I ran PBEsol calculations in the unnamed plane-wave code on 6 crystals of space group P4/mmm that contain platinum to get their elastic constant C33 and Young's modulus. The table gives the results.

| crystal | C33 (GPa) | Young's modulus (GPa) |
|---|---|---|
| Pt5Rh | 378 | 233.2 |
| Al6Co3PtRu2 | 338 | 260.4 |
| TiAlPt2 | 285 | 215.8 |
| TaAlPt2 | 274 | 185.2 |
| Mg2TaPt3 | 214 | 215.2 |
| Al2CuPt | 185 | 134.7 |

- On the whole, the Young's modulus is higher where the elastic constant C33 is higher.
- Compare Pt5Rh with Al6Co3PtRu2: the first has the higher elastic constant C33 (378 GPa against 338 GPa) and still the lower Young's modulus (233.2 GPa against 260.4 GPa).
- Of all entries, Al6Co3PtRu2 comes out with the highest Young's modulus (260.4 GPa), while Al2CuPt has the lowest (134.7 GPa).